# Computed distance to the site's neighbours, change in volume per atom and density of states near the Fermi level for point defects in crystals that contain scandium

For 15 point defects in crystals that contain scandium, the distance to the site's neighbours, change in volume per atom and density of states near the Fermi level were calculated with PBEsol. The calculations were performed with Quantum ESPRESSO 7.5, and the results are collected in the table.

| crystal | crystal structure | defect | mean distance to neighbours (Å) | change in volume (%) | DOS within 0.4 eV of the Fermi level (states/eV per atom) |
|---|---|---|---|---|---|
| ScMnO3 | P6_3cm | Zr-doped, cell of 30 atoms | 2.15 | 1.281 | 0.21 |
| ScTi3N4 | R-3m | 16.7% Nb | 2.19 | 1.568 | 0.35 |
| Sc2TiAgN4 | P-6m2 | 25% C | 2.19 | 1.918 | 0.37 |
| YSc6N7 | R-3m | 14.3% O | 2.29 | -0.370 | 0.14 |
| ScBS3 | I-4m2 | Ge-doped, cell of 25 atoms | 2.33 | 3.396 | 0.11 |
| ScNi2 | cubic Laves | Fe-doped, cell of 24 atoms | 2.38 | 0.395 | 0.83 |
| ScN | rock salt | S-doped, cell of 32 atoms | 2.40 | 3.062 | 0.07 |
| ScTiN2 | P3m1 | 16.7% S | 2.53 | 8.832 | 0.32 |
| ScNi3 | Cu3Au type | 16.7% Co | 2.58 | 0.070 | 1.00 |
| Sc3Ir2RuP3 | Amm2 | 8.33% As | 2.60 | 0.802 | 0.46 |
| LiScTaS4 | P2/m | 25% Cl | 2.90 | 8.568 | 0.38 |
| ScTe | P6_3/mmc | 6.25% Zr | 2.92 | -0.004 | 0.61 |
| ScRu2 | P6_3/mmc | 8.33% Ti | 3.00 | -0.569 | 1.02 |
| Mg2ScTa | Pmm2 | 25% Nb | 3.05 | 0.117 | 0.94 |
| Sc | hcp | Ti-doped, cell of 36 atoms | 3.15 | -0.957 | 1.68 |

The change in volume per atom is largest for ScTiN2 with 16.7% S (8.832 %) and smallest for Ti-doped Sc (-0.957 %). Where the density of states near the Fermi level is higher, the change in volume per atom is mostly smaller. This trend is not followed by Sc3Ir2RuP3 with 8.33% As and YSc6N7 with 14.3% O. For Sc3Ir2RuP3 with 8.33% As, the density of states near the Fermi level is 0.46 states/eV per atom and the change in volume per atom is 0.802 %, while for YSc6N7 with 14.3% O they are 0.14 states/eV per atom and -0.370 %. Thus the density of states near the Fermi level of Sc3Ir2RuP3 with 8.33% As is higher, but its change in volume per atom is larger. An additional case in which the trend is not obeyed is given by LiScTaS4 with 25% Cl and Zr-doped ScMnO3. Of the two, the higher density of states near the Fermi level is found for LiScTaS4 with 25% Cl, at 0.38 states/eV per atom versus 0.21 states/eV per atom, while the change in volume per atom of LiScTaS4 with 25% Cl is larger, at 8.568 % versus 1.281 %. Averaged over the 3 crystals that contain titanium, the change in volume per atom is 4.106 %. For the other crystals, the average is 1.316 %.